Computed defect formation energy and maximum shift of a host atom for point defects in crystals that contain indium

Using UPET with PET-OMat-S, the defect formation energy and maximum shift of a host atom were computed for 12 point defects in crystals that contain indium. The table below summarises the results.

| crystal | crystal structure | defect | defect formation energy (eV) | max. shift of a host atom (Å) |
|---|---|---|---|---|
| Ga2In2As3P | Fmm2 | Ga-on-In antisite, −1% biaxial strain in the (010) plane, cell of 32 atoms | -0.4 | 0.14 |
| Al2GaIn2P5 | Imm2 | Al interstitial, cell of 31 atoms | 2.8 | 0.16 |
| In4CuAg | I422 | Cu vacancy, cell of 23 atoms | 0.2 | 0.20 |
| AlInCu2O4 | P-3m1 | Al-on-In antisite, cell of 32 atoms | -4.1 | 0.20 |
| InN | zinc blende | In vacancy, cell of 31 atoms | 6.1 | 0.24 |
| AlGa4InP6 | P3m1 | Al-on-P antisite (site 2 of 6), cell of 36 atoms | 2.4 | 0.24 |
| ScAlIn2O6 | R3 | Al-on-In antisite (site 2 of 2), cell of 40 atoms | -3.0 | 0.26 |
| In3SbP2 | C222 | In interstitial, cell of 25 atoms | 2.0 | 0.29 |
| Al3Ga2InN6 | P3m1 | Al interstitial, cell of 49 atoms | 5.2 | 0.37 |
| In2Co3S2 | R-3m | In-on-Co antisite, cell of 28 atoms | 2.1 | 0.44 |
| Al5In3Sb8 | Pm | In vacancy (site 3 of 3), cell of 31 atoms | 2.0 | 0.47 |
| InAlSb2 | P3m1 | In vacancy, cell of 35 atoms | 2.1 | 0.48 |

The largest maximum shift of a host atom in the table was that of the In vacancy in InAlSb2 (0.48 Å), and the smallest was that of the Ga-on-In antisite in Ga2In2As3P (0.14 Å). The values did not reveal any clear connection between the defect formation energy and the maximum shift of a host atom. The 3 crystals that contain antimony had a mean maximum shift of a host atom of 0.41 Å, compared with 0.25 Å for the others. The defects considered here were neutral. Their energies were calculated for atoms exchanged with the pure elements.